# Values of volume per atom and maximum zone-centre phonon frequency without LO shift in a set of crystals that contain antimony

The table lists the volume per atom and maximum zone-centre phonon frequency without LO shift of 10 crystals that contain antimony, calculated with SevenNet-0 in SevenNet 0.13.0.

```
crystal,structure,volume per atom (Å³),"max. phonon at Γ, no LO shift (cm⁻¹)"
AuSbTe2,P3m1,36.51,124
InAlSb2,P3m1,33.25,274
Ge2Sb2Te3S2,Cm,31.53,257
La2ZnNiSb4,P-4m2,25.29,159
Ga5SbAs4,R3m,24.90,217
In2Cu3Sb,Amm2,19.16,173
SrDyPbSbO6,F-43m,14.81,776
LaSbO4,Cmc2_1,14.06,732
Nb2VSbO10,Pm,13.78,932
Na6BiSbO8,P2,13.23,598
```

In most cases, the higher the maximum zone-centre phonon frequency without LO shift, the smaller the volume per atom. Compared with In2Cu3Sb, InAlSb2 has a higher maximum zone-centre phonon frequency without LO shift (274 cm⁻¹ versus 173 cm⁻¹) and yet a larger volume per atom (33.25 Å³ versus 19.16 Å³).